### Computed Poisson's ratio, density, bulk modulus and mean nearest-neighbour distance of crystals of space group P-6m2

This table gives the Poisson's ratio, density, bulk modulus and mean nearest-neighbour distance of 10 crystals of space group P-6m2. The values are results of calculations with PET-OMat-S in UPET 0.3.1.

```
crystal,Poisson's ratio,density (g/cm³),bulk modulus (GPa),mean nearest-neighbour distance (Å)
Na3I2Br,0.3109,3.4,16,3.17
Pb6TeSe5,0.4096,6.4,36,3.05
Mn4SbAs3,0.2158,6.8,51,2.57
NaScNi4Si2,0.2414,4.9,66,2.44
MgVAsP,0.3093,4.4,88,2.52
Mn2CoCuGeSn,0.3536,8.3,106,2.48
Co6AgIr,0.3161,11.1,167,2.51
Co6WMo,0.2696,11.5,242,2.50
CrFeC2,0.3402,5.8,247,1.92
WN2,0.2428,12.1,346,1.65
```

Of all entries, WN2 has the highest bulk modulus (346 GPa). At the other end stands Na3I2Br, with 16 GPa. An inverse trend is visible. Crystals with a larger mean nearest-neighbour distance mostly show a lower bulk modulus. Compare Co6AgIr and NaScNi4Si2. The mean nearest-neighbour distance of Co6AgIr is larger, at 2.51 Å against 2.44 Å. Yet its bulk modulus is higher: 167 GPa against 66 GPa.